# Distance to the site's neighbours, change in volume per atom and maximum gap near the Fermi level for arsenic-doped crystals that contain sulfur

Each row holds one of 8 arsenic-doped crystals that contain sulfur. The columns give the distance to the site's neighbours, change in volume per atom and maximum gap near the Fermi level, calculated with r2SCAN in the unnamed code.

```
crystal       crystal structure                      defect  mean distance to neighbours (Å)  change in volume (%)  max. gap near the Fermi level (eV)
Ag2HgSiSe2S2                 C2  As-doped, cell of 32 atoms                             2.36                -0.308                               0.368
CaCu2S2                   P-3m1  As-doped, cell of 45 atoms                             2.38                 0.798                               1.494
ZnHgS2                     P3m1  As-doped, cell of 36 atoms                             2.49                 0.563                               0.321
Zn2CdS3                   I-4m2  As-doped, cell of 30 atoms                             2.51                 0.856                               1.243
ZnS                      P6_3mc  As-doped, cell of 48 atoms                             2.57                 1.316                               1.261
Cd3SeS2                    Imm2  As-doped, cell of 30 atoms                             2.59                 0.689                               1.043
Cd3Se2S                      Cm  As-doped, cell of 36 atoms                             2.63                 0.678                               0.587
La3SO3                      R-3  As-doped, cell of 28 atoms                             3.06                 1.362                               0.737
```

As a rule, a larger change in volume per atom comes with a larger maximum gap near the Fermi level. The trend is clear but not strict. Against the trend, the maximum gap near the Fermi level of As-doped La3SO3 is smaller than that of As-doped CaCu2S2, at 0.737 eV against 1.494 eV. This holds although the change in volume per atom of As-doped La3SO3 is larger, at 1.362 % against 0.798 %.